The table lists the distance to the site's neighbours, change in volume per atom and substitution energy of 12 chlorine-doped crystals, calculated with PBE+D3(BJ) in VASP.

| crystal | crystal structure | defect | mean distance to neighbours (Å) | change in volume (%) | substitution energy (eV) |
|---|---|---|---|---|---|
| Mo2SeS3 | P3m1 | Cl-doped, cell of 24 atoms | 2.5182 | 0.3 | 1.3 |
| Mo2Se3S | P-6m2 | Cl-doped, cell of 36 atoms | 2.5289 | 0.5 | 1.3 |
| W2TeSe3 | P-3m1 | Cl-doped, cell of 36 atoms | 2.5136 | -0.5 | 1.1 |
| Al2SeS | R3m | Cl-doped, cell of 32 atoms | 2.5840 | 0.3 | 1.0 |
| WMoSe2S2 | P3m1 | Cl-doped, cell of 24 atoms | 2.5096 | -0.7 | 0.8 |
| Ga3InS4 | P3m1 | Cl-doped, cell of 32 atoms | 2.7410 | 0.8 | 0.5 |
| BiSbTe2S | R3m | Cl-doped, cell of 35 atoms | 3.0817 | 1.0 | 0.0 |
| TaS2 | R-3m | Cl-doped, cell of 24 atoms | 2.6063 | 1.4 | 0.0 |
| HfTeS | P-6m2 | Cl-doped, cell of 24 atoms | 2.7525 | 0.9 | -0.4 |
| ZrHfSeS3 | P3m1 | Cl-doped, cell of 24 atoms | 2.6594 | -1.0 | -0.8 |
| HfSeS | P-6m2 | Cl-doped, cell of 24 atoms | 2.6596 | -0.6 | -1.1 |
| NbInTe2Se2 | P2/m | Cl-doped, cell of 24 atoms | 2.7853 | 1.0 | -1.1 |

With almost equal distance to the site's neighbours, 2.5840 Å for Cl-doped Al2SeS and 2.6063 Å for Cl-doped TaS2, the two differ clearly in substitution energy: 1.0 eV against 0.0 eV. Where the distance to the site's neighbours is larger, the substitution energy is mostly lower. The tendency fails for Cl-doped BiSbTe2S compared with Cl-doped HfSeS: distance to the site's neighbours 3.0817 Å against 2.6596 Å, yet substitution energy 0.0 eV against -1.1 eV, so its substitution energy is higher despite its larger distance to the site's neighbours. Averaged over the 3 crystals that contain hafnium, the substitution energy is -0.8 eV. Over the others it is 0.5 eV.

The defects are neutral, and their energies refer to atoms exchanged with the pure elements.